### Calculated band gap, volume per atom and density for crystals that contain caesium

Calculated quantities: band gap, volume per atom and density. Set: 11 crystals that contain caesium. Method: r2SCAN+rVV10. Program: VASP. Unlike the other quantities, the mean atomic mass requires no calculation of the crystal. It is fixed by the formula.

| crystal | band gap (eV) | volume per atom (Å³) | density (g/cm³) | mean atomic mass (u) |
|---|---|---|---|---|
| CsNaTa2O6 (Amm2) | 2.82 | 13.14 | 7.757 | 61.38 |
| Cs2TeCl6 (Fm-3m) | 2.77 | 30.96 | 3.613 | 67.35 |
| CsAu (CsCl type) | 1.18 | 37.22 | 7.359 | 164.94 |
| CsCaBr3 (cubic perovskite) | 5.15 | 36.37 | 3.768 | 82.54 |
| Cs2PtC2 (P-3m1) | 1.31 | 28.63 | 5.626 | 96.98 |
| Cs2SeCl6 (Fm-3m) | 2.71 | 29.48 | 3.489 | 61.94 |
| Cs2PtI6 (Fm-3m) | 0.56 | 40.67 | 5.545 | 135.81 |
| Cs2Te (antifluorite) | 2.07 | 58.32 | 3.734 | 131.14 |
| CsBr (CsCl type) | 5.25 | 38.86 | 4.546 | 106.41 |
| CsCl (CsCl type) | 5.81 | 34.16 | 4.092 | 84.18 |
| CsCdCl3 (cubic perovskite) | 2.48 | 28.49 | 4.099 | 70.33 |

Crystals with a larger volume per atom mostly have a higher mean atomic mass as well. The tendency does not hold for Cs2TeCl6 compared with Cs2PtC2. Although the volume per atom of Cs2TeCl6 is larger (30.96 Å³ against 28.63 Å³), its mean atomic mass, 67.35 u, is lower than the 96.98 u of Cs2PtC2.

Cs2SeCl6 and CsCdCl3 also run counter to the tendency. Of the two, Cs2SeCl6 has the larger volume per atom (29.48 Å³ versus 28.49 Å³), while its mean atomic mass is lower (61.94 u versus 70.33 u). The largest volume per atom in the table belongs to Cs2Te (58.32 Å³), the smallest to CsNaTa2O6 (13.14 Å³).